Band gap and Debye temperature of crystals that contain sodium: calculated values

The table lists 14 crystals that contain sodium together with their band gap and Debye temperature. All values were calculated with PBEsol in VASP 6.6.1.

| crystal | band gap (eV) | elastic Debye temperature (K) |
|---|---|---|
| Na2BrF (P4/mmm) | 4.490 | 280 |
| Na4ZnCdS4 (I222) | 2.004 | 238 |
| NaLiAl2O4 (C222_1) | 4.055 | 594 |
| K2Na2HCl3 (I4/mmm) | 3.834 | 281 |
| NaLi5Br2Cl4 (C2/m) | 5.140 | 334 |
| Na2HCl (P4/mmm) | 3.225 | 371 |
| Na2In2Se3S (Cm) | 1.095 | 269 |
| NaLi2F3 (Immm) | 7.471 | 577 |
| Na4H3F (Pm-3m) | 3.659 | 493 |
| Na2YSe2F (Cmmm) | 1.164 | 301 |
| NaBi (P4/mmm) | 0.000 | 172 |
| NaAs (P2_12_12_1) | 0.564 | 196 |
| Na2PtH4 (I4/mmm) | 2.035 | 243 |
| Na2MgZnAs2 (P-4m2) | 0.521 | 299 |

For NaLiAl2O4 the Debye temperature is 594 K, the highest value in the table. For NaBi it is 172 K, the lowest value. The band gap and the Debye temperature go roughly hand in hand here. A larger band gap generally comes with a higher Debye temperature. An exception to the trend: Na2BrF has a larger band gap than Na2HCl (4.490 eV against 3.225 eV), but a lower Debye temperature (280 K against 371 K). Likewise, Na4ZnCdS4 does not follow the tendency when set beside Na2MgZnAs2. Its band gap of 2.004 eV is larger than the 0.521 eV of Na2MgZnAs2. Its Debye temperature of 238 K is nevertheless lower than the 299 K of Na2MgZnAs2. We now average the Debye temperature over two groups. For the 3 crystals that contain lithium, the mean is 502 K. For all others it is 286 K.